## Calculated mean nearest-neighbour distance, Poisson's ratio, bulk modulus and Debye temperature across crystals that contain germanium

We run UPET 0.3.1 with PET-OMAD-S on 16 crystals that contain germanium and report their calculated mean nearest-neighbour distance, Poisson's ratio, bulk modulus and Debye temperature in the table.

```
crystal           structure  mean nearest-neighbour distance (Å)  Poisson's ratio  bulk modulus (GPa)  elastic Debye temperature (K)
GeTe                    R3m                               2.8360            0.221                  40                            231
LiInGe         half-Heusler                               2.7241            0.223                  46                            293
GeSn2Pb                  Pm                               2.7041            0.326                  40                            162
SiGeSn2                P2/c                               2.5587            0.333                  50                            213
Ge3Pb                  P3m1                               2.5408            0.325                  46                            187
SiGe6Sn5               P31m                               2.5389            0.285                  52                            243
Pd6SiGe2                P-6                               2.4834            0.377                 169                            288
MgZnGe2As4              I-4                               2.4606            0.295                  59                            283
Pt4Si3Ge             Cmc2_1                               2.4289            0.348                 180                            295
PtIrSiGe                 Pm                               2.4274            0.325                 188                            315
MgGeAsP          I2_12_12_1                               2.4137            0.305                  60                            317
Si3Ge                 P-4m2                               2.3658            0.255                  82                            471
SiGePbC                 R3m                               2.1099            0.284                  78                            298
Sr3Ga3SiGe2H3            R3                               2.1076            0.218                  50                            332
Ge3Sn3N8                P-6                               1.8996            0.241                  81                            406
GeSnO4               I4_1/a                               1.8395            0.371                 188                            429
```

Crystals with a larger mean nearest-neighbour distance mostly have a lower Debye temperature. An exception is LiInGe, whose mean nearest-neighbour distance of 2.7241 Å is larger than that of Ge3Pb (2.5408 Å), while its Debye temperature, 293 K, is higher than that of Ge3Pb, 187 K. At 2.8360 Å, the mean nearest-neighbour distance of GeTe exceeds that of every other crystal here, and at 1.8395 Å, the mean nearest-neighbour distance of GeSnO4 falls below all the rest.